Results for crystals of space group I-4m2 that contain sulfur: birefringence and lattice parameter a

For this report I calculated the birefringence and lattice parameter a of 8 crystals of space group I-4m2 that contain sulfur with PBEsol, using VASP, and the results are collected in the table.

| crystal | birefringence, extraordinary less ordinary index | a (Å) |
|---|---|---|
| Mg3Te2S | 0.0247 | 4.4017 |
| MgScS2I | −0.1152 | 4.2297 |
| Mg3Se2S | 0.0007 | 4.1338 |
| Mg4CdS5 | −0.0118 | 4.0290 |
| Mg2Zn3SeS4 | −0.0361 | 3.8935 |
| MgZn2S3 | −0.0343 | 3.8494 |
| NaLiZnS2 | −0.1166 | 3.8203 |
| Zn2BeSeS2 | 0.0068 | 3.7191 |

The birefringence ranges from -0.1166 for NaLiZnS2 to 0.0247 for Mg3Te2S. I could not find any clear relation between the birefringence and the lattice parameter a in this table.